Point defects in crystals that contain copper and their defect formation energy, maximum gap near the Fermi level and maximum shift of a host atom

The table below lists 12 point defects in crystals that contain copper with their defect formation energy, maximum gap near the Fermi level and maximum shift of a host atom. All values were calculated with r2SCAN in VASP.

| crystal | crystal structure | defect | defect formation energy (eV) | max. gap near the Fermi level (eV) | max. shift of a host atom (Å) |
|---|---|---|---|---|---|
| TaCu3Se4 | P-43m | Cu vacancy, cell of 31 atoms | 1.07 | 1.77 | 0.05 |
| Cu2ZnSnS4 | I-4 | Cu vacancy (site 2 of 2), cell of 31 atoms | 0.89 | 0.78 | 0.08 |
| GaCuO2 | P6_3/mmc | Ga-on-Cu antisite, cell of 32 atoms | 0.44 | 0.83 | 0.09 |
| MgCuP | Pnma | Mg vacancy, cell of 23 atoms | 1.72 | 0.41 | 0.11 |
| InCuGeSe4 | I-4 | In vacancy, cell of 34 atoms | 3.55 | 1.00 | 0.19 |
| CuBiSeO | P4/nmm | Bi vacancy, cell of 31 atoms | 1.08 | 0.68 | 0.19 |
| Li2Cu2TeSe | P4mm | Te-on-Se antisite, cell of 24 atoms | 0.47 | 1.04 | 0.23 |
| GaCuTe2 | I-42d | Ga interstitial, cell of 33 atoms | 2.13 | 0.47 | 0.24 |
| Cr4AlCuSe8 | F-43m | Cu-on-Se antisite (next to 3 Cr and 1 Cu), cell of 28 atoms | 3.55 | 0.56 | 0.29 |
| CuAgPO4 | P2_1/c | Ag-on-P antisite, cell of 28 atoms | 9.74 | 1.54 | 0.79 |
| CdCu2GeSe4 | I-42m | Se vacancy, cell of 31 atoms | 2.00 | 0.36 | 0.83 |
| NaCuSe | P4/nmm | Se vacancy, cell of 23 atoms | 2.84 | 1.09 | 1.17 |

If you compare pairs of crystals, the one with the larger maximum shift of a host atom mostly also has the higher defect formation energy. Not every pair follows this. For the Se vacancy in CdCu2GeSe4 the maximum shift of a host atom is 0.83 Å and the defect formation energy is 2.00 eV. For the In vacancy in InCuGeSe4 they are 0.19 Å and 3.55 eV. So the larger maximum shift of a host atom here comes with the lower defect formation energy. Among these crystals, the Ag-on-P antisite in CuAgPO4 has the highest defect formation energy (9.74 eV) and the Ga-on-Cu antisite in GaCuO2 the lowest (0.44 eV). The defect energies are for neutral defects, with atoms exchanged with the pure elements.